Change in volume per atom and distance to the site's neighbours across point defects in crystals that contain antimony

This brief covers 14 point defects in crystals that contain antimony. For each, it gives change in volume per atom and distance to the site's neighbours. The values come from PBE calculations run in VASP 6.6.1.

```
crystal	crystal structure	defect	change in volume (%)	mean distance to neighbours (Å)
GaInSb2	P3m1	25% Si	-7.620	2.57
ZrCdSb2	P3m1	16.7% Cu	-2.668	2.71
Sb	C2/m	12.5% Sn, −1% biaxial strain in the (10-10) plane	-1.224	3.00
GaIn2SbAs2	P3m1	Al-doped, cell of 24 atoms	-0.100	2.64
ScNiSb	half-Heusler	Co-doped, cell of 24 atoms	-0.018	2.63
K3Au3Sb2	R-3m	Mg-doped, cell of 32 atoms	0.134	2.80
SrHfSb4	Aem2	W-doped, cell of 24 atoms	0.257	3.03
Al5GaSb6	Cm	20% Si	0.284	2.69
Ga2SbP	P-4m2	Ge-doped, cell of 32 atoms	0.584	2.49
Al3In3Sb4P2	P3m1	25% Si	0.620	2.55
AlGa2InSb4	Pmm2	Cd-doped, cell of 32 atoms	0.811	2.80
LaPd2Sb2	P4/nmm	12.5% Pb	1.010	2.79
AlSb	wurtzite	25% Ge	1.885	2.71
Li2NbSbO6	R3	Pb-doped, cell of 40 atoms	6.040	2.52
```

No crystal here exceeds W-doped SrHfSb4 in distance to the site's neighbours, at 3.03 Å. None falls below Ge-doped Ga2SbP, at 2.49 Å. Knowing the distance to the site's neighbours of a crystal here says little about its change in volume per atom. Compare GaInSb2 with 25% Si and Al3In3Sb4P2 with 25% Si. Their distances to the site's neighbours are 2.57 Å and 2.55 Å, nearly equal. Their changes in volume per atom are -7.620 % and 0.620 %, clearly apart.